**Computed values of mean nearest-neighbour distance and formation energy for crystals that contain sulfur**

Calculations with PET-MAD-S 1.6, run in UPET 0.3.1, provide the mean nearest-neighbour distance and formation energy of the 15 crystals that contain sulfur listed below.

| crystal | structure | mean nearest-neighbour distance (Å) | formation energy (eV/atom) |
|---|---|---|---|
| Pd4S | P-42_1c | 2.35 | −0.2386 |
| IrBiS | Pmn2_1 | 2.50 | −0.3140 |
| Sn5Te2Se2S | Imm2 | 2.92 | −0.3372 |
| Sn4Te3SeS4 | R3m | 2.69 | −0.3387 |
| Sn7Se5S2 | C2/m | 2.96 | −0.4157 |
| MgHg4S5 | I-4m2 | 2.53 | −0.5132 |
| Pb8Te4SeS3 | I4/mmm | 3.13 | −0.5371 |
| Cd8Te4Se3S | P3m1 | 2.67 | −0.6533 |
| KCuS2 | Cmcm | 2.45 | −0.6848 |
| HfSnTe2S2 | Imma | 2.66 | −0.7915 |
| KTa2AgS6 | Cmmm | 2.52 | −0.8856 |
| Rb2Pd3S4 | Fddd | 2.62 | −0.8891 |
| Mg3Zn3Cd4Hg2S12 | P31m | 2.43 | −0.9667 |
| Cs2HgTeS | Pmc2_1 | 2.92 | −0.9968 |
| Y4P2S3 | P-43m | 2.67 | −1.6189 |

Within this set, the mean nearest-neighbour distance does not follow the formation energy in any recognizable way. Among the crystals in the table, Pd4S has the highest formation energy, at −0.2386 eV/atom, while Y4P2S3 has the lowest, at −1.6189 eV/atom. A mean formation energy of −0.4564 eV/atom is found for the 5 entries that contain selenium, against −0.7899 eV/atom for the rest of the table.